This table lists the substitution energy and density of states near the Fermi level of 10 gallium-doped crystals. The values were calculated with PBEsol in VASP.

```
crystal    crystal structure                      defect  substitution energy (eV)  DOS within 0.4 eV of the Fermi level (states/eV per atom)
Al5Cd2                I4/mmm  Ga-doped, cell of 35 atoms                      -0.2                                                       0.39
ZrNi4Sn                F-43m  Ga-doped, cell of 24 atoms                      -0.2                                                       0.87
Li2InPd                F-43m  Ga-doped, cell of 32 atoms                      -0.1                                                       0.37
Al3Cu                  P-3m1  Ga-doped, cell of 36 atoms                       0.1                                                       0.32
Nb3Al5                  Pmmm  Ga-doped, cell of 32 atoms                       0.1                                                       0.52
TiTaSi4                 F222  Ga-doped, cell of 36 atoms                       0.4                                                       0.26
LaCuSi              P6_3/mmc  Ga-doped, cell of 24 atoms                       0.7                                                       0.70
CoSi2               fluorite  Ga-doped, cell of 24 atoms                       0.8                                                       0.39
LiInAg2              Heusler  Ga-doped, cell of 32 atoms                       0.9                                                       0.28
TiCdAg2O4              P-3m1  Ga-doped, cell of 32 atoms                       2.8                                                       0.64
```

In this table, the substitution energy and the density of states near the Fermi level are not clearly related. The density of states near the Fermi level ranges from 0.26 states/eV per atom for Ga-doped TiTaSi4 to 0.87 states/eV per atom for Ga-doped ZrNi4Sn.

Two conditions apply to the defects. They are neutral. Their energies are taken relative to the pure elements, with which atoms are exchanged.